## Calculated density and elastic constant C12 of crystals that contain tin

Listed here are 7 crystals that contain tin together with their density and elastic constant C12. The calculations used AM05 as implemented in SIESTA.

| crystal | density (g/cm³) | C12 (GPa) |
|---|---|---|
| SnO2 (rutile) | 6.61 | 152 |
| HfRu2Sn (Heusler) | 12.78 | 140 |
| CaSnO3 (R-3) | 5.02 | 116 |
| Sn5Te4S (I4/mmm) | 6.22 | 55 |
| LiAlSn (half-Heusler) | 3.84 | 29 |
| Mg2Sn (antifluorite) | 3.58 | 27 |
| Ba3SnO (Pm-3m) | 5.66 | 23 |

On the whole, density follows elastic constant C12: where the elastic constant C12 is higher, the density tends to be higher. LiAlSn and Ba3SnO go against this: LiAlSn has the higher elastic constant C12 of the two (29 GPa against 23 GPa), yet its density is lower, 3.84 g/cm³ against 5.66 g/cm³. Of all entries, HfRu2Sn has the highest density (12.78 g/cm³) and Mg2Sn the lowest (3.58 g/cm³).